### Summary of lattice parameter c and Poisson's ratio in crystals of the NiAs type

Below are 12 crystals of the NiAs type with their lattice parameter c and Poisson's ratio, all computed at the r2SCAN level using the unnamed code.

| crystal | c (Å) | Poisson's ratio |
|---|---|---|
| NiTe | 5.29 | 0.3534 |
| PtSb | 5.52 | 0.3845 |
| InN | 5.64 | 0.3735 |
| IrPb | 5.66 | 0.3387 |
| PdGe | 5.72 | 0.4038 |
| WN | 5.73 | 0.3598 |
| PaN | 6.04 | 0.3632 |
| MoAs | 6.69 | 0.2381 |
| SiSn | 6.92 | 0.3271 |
| NbAs | 6.95 | 0.3259 |
| AlRh | 7.85 | 0.3278 |
| TiAl | 9.22 | 0.2968 |

The highest Poisson's ratio in the table belongs to PdGe (0.4038), the lowest to MoAs (0.2381). Broadly, a higher Poisson's ratio goes with a smaller lattice parameter c in this set. Compare PdGe and NiTe: PdGe has the higher Poisson's ratio, 0.4038 against 0.3534, yet its lattice parameter c of 5.72 Å is larger than the 5.29 Å found for NiTe.